Calculated mean nearest-neighbour distance and density of crystals that contain silicon

This section reports mean nearest-neighbour distance and density of 10 crystals that contain silicon, computed with MACE-MPA-0 in MACE.

| crystal | structure | mean nearest-neighbour distance (Å) | density (g/cm³) |
|---|---|---|---|
| WSiGe | Cmcm | 2.6162 | 10.97 |
| TiPtSi2 | P4/mmm | 2.6334 | 8.98 |
| LuTiSi | P4/nmm | 2.7592 | 7.18 |
| HfV2NiSi4 | Pm | 2.3913 | 6.84 |
| Si2Ge3Pb | C222_1 | 2.4728 | 5.42 |
| ZrSi2N4 | I-42d | 1.8032 | 4.47 |
| Si4Ge5Sn | R3m | 2.4331 | 4.27 |
| Si8GePb | R3m | 2.4003 | 3.73 |
| SiC4 | R3m | 1.6233 | 3.34 |
| Si3C2 | Cm | 1.8510 | 2.98 |

In general, the mean nearest-neighbour distance is larger where the density is higher. The relation is a tendency, not a rule. WSiGe and LuTiSi do not follow this tendency. WSiGe has the higher density (10.97 g/cm³ against 7.18 g/cm³), but its mean nearest-neighbour distance (2.6162 Å) is smaller than that of LuTiSi (2.7592 Å).

The same inconsistency appears for HfV2NiSi4 relative to Si4Ge5Sn. HfV2NiSi4 has the higher density (6.84 g/cm³ vs. 4.27 g/cm³), whereas its mean nearest-neighbour distance is smaller (2.3913 Å vs. 2.4331 Å). The largest mean nearest-neighbour distance in the table belongs to LuTiSi (2.7592 Å), the smallest to SiC4 (1.6233 Å).